### Point defects in crystals that contain ruthenium: distance to the site's neighbours and change in volume per atom

In this section we turn to 11 point defects in crystals that contain ruthenium, whose distance to the site's neighbours and change in volume per atom were calculated with r2SCAN using VASP and are set out in the table below.

\begin{tabular}{lrrrr}
\hline
crystal & crystal structure & defect & mean distance to neighbours (Å) & change in volume (\%) \\
\hline
TiAlRu2 & Heusler & 12.5\% Nb & 2.632 & 1.040 \\
RuSn2 & I4/mcm & Ir-doped, cell of 24 atoms & 2.823 & 0.144 \\
Ta2NbRu3 & P4/mmm & Sn-doped, cell of 24 atoms & 2.961 & -0.458 \\
Ti2TaNbRu4 & P4/mmm & 25\% Hf & 2.745 & 1.793 \\
LaRu2P2 & I4/mmm & 10\% Ag & 2.528 & 1.665 \\
TiRu & CsCl type & 25\% W & 2.665 & 0.737 \\
Zr4Ru2N & Fd-3m & W-doped, cell of 28 atoms & 2.607 & -0.917 \\
IrRu3 & P-3m1 & 25\% Fe & 2.678 & -0.790 \\
Ru & hcp & 6.25\% V & 2.670 & -0.185 \\
Pt3Ru5 & P-6m2 & 16.7\% Au & 2.826 & 0.918 \\
RuO2 & P4\_2/mnm & N-doped, cell of 24 atoms & 1.891 & 0.345 \\
\hline
\end{tabular}

In this table the change in volume per atom does not follow the distance to the site's neighbours in any evident manner. TiRu with 25% W and IrRu3 with 25% Fe have nearly the same distance to the site's neighbours, 2.665 Å and 2.678 Å, but their changes in volume per atom differ clearly, at 0.737 % and -0.790 %.